**Calculated density, mean nearest-neighbour distance and minimum direct gap of crystals that contain gold**

This table holds density, mean nearest-neighbour distance and minimum direct gap for 8 crystals that contain gold. The calculations used PBEsol as implemented in VASP 6.6.1.

| crystal | structure | density (g/cm³) | mean nearest-neighbour distance (Å) | minimum direct gap (eV) |
|---|---|---|---|---|
| NaAuH2S2 | Pm | 4.75 | 1.7609 | 1.1 |
| V2AuSbO7 | C2 | 5.44 | 1.7649 | 1.8 |
| RbAuH2S2 | Pm | 4.55 | 1.8282 | 1.1 |
| Cs2Zr2Au2PN3 | Fmm2 | 5.79 | 2.2526 | 0.7 |
| CsAuCl3 | I4/mmm | 4.99 | 2.5917 | 0.6 |
| TiGaAu | half-Heusler | 9.60 | 2.6046 | 0.9 |
| Zn2AlAuTe4 | I-42m | 6.26 | 2.6424 | 0.7 |
| Ca2AuSb | Heusler | 6.54 | 3.2045 | 0.2 |

In most cases, the crystal with the larger minimum direct gap has the smaller mean nearest-neighbour distance. The trend fails for TiGaAu and Cs2Zr2Au2PN3. TiGaAu has the larger minimum direct gap of the two, 0.9 eV against 0.7 eV. Still, its mean nearest-neighbour distance is larger, at 2.6046 Å against 2.2526 Å. Across the table, the mean nearest-neighbour distance ranges from 1.7609 Å for NaAuH2S2 to 3.2045 Å for Ca2AuSb.